For 11 crystals of space group P3m1 that contain sulfur, lattice parameter a, Young's modulus and elastic constant C12 were calculated with PBE, using CP2K. The results are tabulated below.

| crystal | a (Å) | Young's modulus (GPa) | C12 (GPa) |
|---|---|---|---|
| LiInS2 | 4.043 | 37.5 | 31 |
| CdHgTeS | 4.477 | 33.0 | 33 |
| Hg4TeSeS2 | 4.418 | 34.4 | 36 |
| LiAlS2 | 3.794 | 48.0 | 37 |
| ZnCd2SeS2 | 4.143 | 51.5 | 38 |
| Cd2HgSeS2 | 4.292 | 42.1 | 38 |
| ZnCdHgS3 | 4.096 | 52.8 | 40 |
| Cd2SeS | 4.302 | 42.3 | 41 |
| CdHg2S3 | 4.238 | 42.7 | 41 |
| MnZnSO | 3.647 | 74.2 | 71 |
| TiMoSeS | 3.312 | 223.4 | 90 |

Young's modulus is highest for TiMoSeS, at 223.4 GPa, and lowest for CdHgTeS, at 33.0 GPa. As a rule, the lattice parameter a is smaller in crystals whose Young's modulus is higher. An exception: CdHg2S3 has a higher Young's modulus than LiInS2 (42.7 GPa, 37.5 GPa), while its lattice parameter a of 4.238 Å is larger than the 4.043 Å of LiInS2.